The table covers 7 bismuth-doped crystals that contain oxygen. Its columns give the gap between filled and empty levels and maximum atomic spin moment, computed with PBEsol in the unnamed code.

| crystal | crystal structure | defect | gap between filled and empty levels (eV) | max. spin moment of an atom (μB) |
|---|---|---|---|---|
| MgZnSn2O6 | R3 | Bi-doped, cell of 40 atoms | 0.00 | 0.145 |
| Si3SnO8 | Immm | Bi-doped, cell of 48 atoms | 0.00 | 0.135 |
| Cd2SiGeO6 | R3 | Bi-doped, cell of 40 atoms | 0.00 | 0.123 |
| Sn2O3 | – | Bi-doped, sheet, cell of 30 atoms | 0.09 | 0.121 |
| Sr3GeO5 | P-43m | Bi-doped, cell of 36 atoms | 0.30 | 0.168 |
| SiGeO4 | C2 | Bi-doped, cell of 36 atoms | 0.36 | 0.175 |
| CaAl2O4 | P2_1/m | Bi-doped, cell of 28 atoms | 0.72 | 0.181 |

- Here maximum atomic spin moment and gap between filled and empty levels mostly rise together. A larger maximum atomic spin moment usually comes with a larger gap between filled and empty levels.
- Compare Bi-doped MgZnSn2O6 and Bi-doped Sn2O3. Bi-doped MgZnSn2O6 has the larger maximum atomic spin moment, 0.145 μB against 0.121 μB. But its gap between filled and empty levels, 0.00 eV, is smaller than the 0.09 eV of Bi-doped Sn2O3.
- The mean gap between filled and empty levels is 0.03 eV for the 3 crystals that contain tin, and 0.34 eV for the rest.